## Table of Young's modulus and mean nearest-neighbour distance for crystals of space group Cmm2

Calculated Young's modulus and mean nearest-neighbour distance (method PET-MAD-S 1.6, code UPET) are tabulated for 19 crystals of space group Cmm2. No calculation is involved in the mean atomic mass. It is fixed by the formula.

| crystal | Young's modulus (GPa) | mean atomic mass (u) | mean nearest-neighbour distance (Å) |
|---|---|---|---|
| TaCu3As2I2 | 45.38 | 96.9 | 2.46 |
| ZnCd3Te2S2 | 47.05 | 90.2 | 2.53 |
| Zn3Cd3C2S2 | 61.02 | 62.2 | 2.24 |
| Al3GaSb2As2 | 83.69 | 68.0 | 2.53 |
| Zr2GeSn2C3 | 93.91 | 66.1 | 2.26 |
| Si21GeSn2 | 100.79 | 37.5 | 2.37 |
| Si21Ge2Sn | 106.47 | 35.6 | 2.36 |
| Li2Zn5Pt5 | 120.30 | 109.7 | 2.55 |
| Sc3In5N8 | 136.40 | 51.3 | 2.13 |
| AlGa3P2N2 | 171.93 | 40.8 | 2.07 |
| Ga3In5N8 | 183.66 | 56.0 | 2.05 |
| NbWMo2 | 226.83 | 117.2 | 2.73 |
| Ir2RuWO8 | 263.34 | 66.4 | 1.95 |
| WGe2SnO8 | 284.77 | 48.0 | 1.94 |
| HfGe2SnO8 | 304.04 | 47.5 | 1.92 |
| TiGe2SnO8 | 312.34 | 36.7 | 1.91 |
| WSiGe2O8 | 338.59 | 40.4 | 1.84 |
| ZrSiGe2O8 | 351.79 | 32.7 | 1.85 |
| SiGe2SnO8 | 357.22 | 35.0 | 1.85 |

SiGe2SnO8 marks the upper end of the Young's modulus range with 357.22 GPa, and TaCu3As2I2 the lower end with 45.38 GPa. Where the Young's modulus is higher, the mean nearest-neighbour distance is usually smaller. NbWMo2 and Zn3Cd3C2S2 do not follow this: NbWMo2 has the higher Young's modulus (226.83 GPa against 61.02 GPa), but its mean nearest-neighbour distance is larger (2.73 Å against 2.24 Å). Splitting the table into the 7 crystals that contain oxygen and the rest gives mean Young's moduli of 316.01 GPa and 114.79 GPa.

Calculations of this kind say nothing about synthesisability. Some of the crystals listed are known only on paper.